Sheets that contain iron: energy above the bulk, work function and net spin moment per atom

The table below lists energy above the bulk, work function and net spin moment per atom for 11 sheets that contain iron. All values are calculated, using rev-vdW-DF2 in VASP 6.6.1.

| crystal | form | energy above the bulk (J/m²) | work function (eV) | net moment per atom (μB) |
|---|---|---|---|---|
| FeH2O2 | single layer | 0.530 | 2.0 | 0.80 |
| MnFeTe2 | single layer | 0.477 | 4.6 | 0.96 |
| FeTe | 2 layers | 0.437 | 4.5 | 1.00 |
| MnFeP2S6 | 2 layers | 0.329 | 5.3 | 0.80 |
| FeBi2Se4 | 2 layers | 0.306 | 5.1 | 0.57 |
| Ga2FeS4 | 2 layers | 0.273 | 4.5 | 0.54 |
| VFeBr6 | 2 layers | 0.254 | 6.0 | 0.76 |
| FeCuI4 | 2 layers | 0.249 | 5.5 | 0.76 |
| FeI2 | single layer | 0.248 | 5.1 | 1.33 |
| FeNi2Br6 | 2 layers | 0.247 | 5.5 | 0.89 |
| FeClO | 2 layers | 0.229 | 6.6 | 1.31 |

If you sort by energy above the bulk, the work function mostly drops as you go. A higher energy above the bulk tends to mean a smaller work function. MnFeP2S6 and Ga2FeS4 go against this. MnFeP2S6 has the higher energy above the bulk of the two (0.329 J/m² against 0.273 J/m²), but its work function is larger: 5.3 eV against 4.5 eV.